Using LAMMPS with rigid-ion Morse, we obtained the volume per atom and density of 13 crystals that contain strontium, listed below. The mean atomic mass is set by the formula, not by the calculations.

```
crystal                 volume per atom (Å³)  mean atomic mass (u)  density (g/cm³)
Sr2SnO4 (I4/mmm)                       15.03                 51.14            5.651
SrTiO3 (R3m)                           12.07                 36.70            5.048
Sr3Sn2O7 (I4/mmm)                      14.39                 51.02            5.890
SrCa3O4 (C2/m)                         14.39                 33.98            3.920
SrCaO2 (P4/nmm)                        15.32                 39.92            4.328
Ba2SrCaTi4O12 (I4/mmm)                 12.28                 39.29            5.311
BaSrZr2O6 (Pmn2_1)                     14.52                 50.34            5.758
SrSnO3 (R-3)                           14.85                 50.87            5.689
Sr4GeSnO8 (C2/m)                       14.02                 47.84            5.668
SrCaSn2O6 (Imm2)                       12.93                 46.11            5.920
SrCaO2 (Pnma)                          15.93                 39.92            4.162
SrZrO3 (I4/mcm)                        14.12                 45.37            5.335
Sr4ZrO6 (R-3c)                         16.26                 48.88            4.992
```

In this set, the density spans 3.920 g/cm³ (SrCa3O4) to 5.920 g/cm³ (SrCaSn2O6). Crystals with a higher density tend to have a higher mean atomic mass as well. For SrCaSn2O6 and Sr2SnO4 the pattern is reversed: SrCaSn2O6 leads in density (5.920 g/cm³ against 5.651 g/cm³), yet its mean atomic mass is lower (46.11 u against 51.14 u). What makes Sr2SnO4 less dense than SrCaSn2O6, even with heavier atoms, is the volume per atom, 15.03 Å³ compared with 12.93 Å³. We see the same departure for SrZrO3 compared with Sr4ZrO6. The density is higher for SrZrO3 (5.335 g/cm³ against 4.992 g/cm³), yet the mean atomic mass is lower for SrZrO3 (45.37 u against 48.88 u). Sr4ZrO6 has heavier atoms than SrZrO3, yet it is less dense. The reason is the volume per atom, 16.26 Å³ for Sr4ZrO6 against 14.12 Å³ for SrZrO3. For the 5 crystals that contain tin, the density averages 5.764 g/cm³. The other crystals average 4.857 g/cm³. SrTiO3 and Sr4ZrO6 have nearly the same density (5.048 g/cm³ and 4.992 g/cm³) but clearly different mean atomic masses (36.70 u and 48.88 u).